We calculate the formation energy, mean nearest-neighbour distance and density of 13 crystals that contain phosphorus with PBEsol, using the unnamed code, and collect the results in the table below.

```
crystal,formation energy (eV/atom),mean nearest-neighbour distance (Å),density (g/cm³)
TlP (CsCl type),0.5272,3.03,9.2
Th4AsP3Te4 (I-42m),-1.1880,3.01,8.7
La3PTe2 (I4/mmm),-1.6061,3.00,6.3
NaHgP (P4/nmm),-0.1245,2.78,6.4
CuPTe2 (R-3m),0.0992,2.74,7.0
LaIrP (I4_1md),-1.1938,2.61,10.0
Hg2Ge2Sb3P (C2),0.0886,2.52,6.9
Al3InSb2AsP (Cm),-0.2229,2.49,4.3
Ga4Sb2AsP (Cm),-0.1848,2.46,5.2
LiNbAlP3 (Ama2),-0.3363,2.39,3.2
Cr2WP3 (P-6m2),-0.5748,2.33,8.3
Si3GeSn2P8 (Pm),0.1217,2.30,3.5
Sc3B5AsP7 (Pm),-0.3910,2.05,3.3
```

TlP shows the highest formation energy in the table, at 0.5272 eV/atom, while La3PTe2 has the lowest, at -1.6061 eV/atom. The density does not follow the formation energy in any clear way here. On average, the formation energy comes to -0.8983 eV/atom for the 3 crystals that contain tellurium and to -0.2291 eV/atom for the rest.